Given below: density of states near the Fermi level and Fermi velocity of 7 crystals that contain silver. All values were calculated with r2SCAN, using GPAW 26.7.0. The crystal structures were relaxed beforehand with PBEsol.

```
crystal          DOS within 0.2 eV of the Fermi level (states/eV per atom)  mean Fermi velocity (×10⁵ m/s)
TiAg (P4/nmm)                                                        0.528                            4.26
Ag2PSe (R-3m)                                                        0.465                            7.47
Li3Ag (Fm-3m)                                                        0.341                            8.23
AgAu (Pmmn)                                                          0.268                           12.03
AgSn (P4/mmm)                                                        0.337                           12.74
InCu2Ag (F-43m)                                                      0.253                           13.50
Al3Ag (I4/mmm)                                                       0.310                           13.94
```

Density of states near the Fermi level and Fermi velocity mostly run opposite: a higher density of states near the Fermi level usually means a lower Fermi velocity. AgSn and AgAu go against this. AgSn has the higher density of states near the Fermi level (0.337 states/eV per atom against 0.268 states/eV per atom), yet its Fermi velocity is higher: 12.74 ×10⁵ m/s against 12.03 ×10⁵ m/s. The Fermi velocity is highest for Al3Ag (13.94 ×10⁵ m/s) and lowest for TiAg (4.26 ×10⁵ m/s).